Listed below are 15 crystals of space group P3m1 together with their transverse speed of sound, bulk modulus and Poisson's ratio. The values come from CHGNet 0.3.0 calculations performed in the chgnet package.

```
crystal     transverse speed of sound (km/s)  bulk modulus (GPa)  Poisson's ratio
ZrHfGeO6                                 3.0               243.2            0.374
InAlN2                                   3.3               163.0            0.345
ZnSiN2                                   3.2               151.9            0.356
GaInN2                                   2.5               126.6            0.355
MgCuO2                                   2.1               100.6            0.415
Mg5CoO6                                  3.2               100.0            0.356
MgCo2O3                                  2.2                96.8            0.396
MgCdCo4O6                                1.9                95.9            0.407
Cd5CoO6                                  1.9                89.9            0.386
Ga2BAs3                                  1.7                79.1            0.408
Si2Sn                                    2.1                64.6            0.376
Al2BAs3                                  1.7                63.3            0.410
Si2Ge                                    1.8                62.3            0.417
Cs2KScV2O8                               2.2                45.9            0.318
GaInAs2                                  0.7                42.7            0.472
```

The Poisson's ratio is highest for GaInAs2 and lowest for Cs2KScV2O8, with values of 0.472 and 0.318 respectively. There is a general tendency for the transverse speed of sound to decrease as the Poisson's ratio increases, with some departures from it. The trend does not hold for ZnSiN2 and Cs2KScV2O8. Although the Poisson's ratio of ZnSiN2 is higher (0.356 compared with 0.318), its transverse speed of sound of 3.2 km/s is higher than the 2.2 km/s of Cs2KScV2O8. Likewise, MgCuO2 has a higher Poisson's ratio than MgCdCo4O6 (0.415 and 0.407, respectively), but a higher transverse speed of sound (2.1 km/s and 1.9 km/s). The 3 crystals that contain arsenic have a mean Poisson's ratio of 0.430, compared with 0.375 for the others.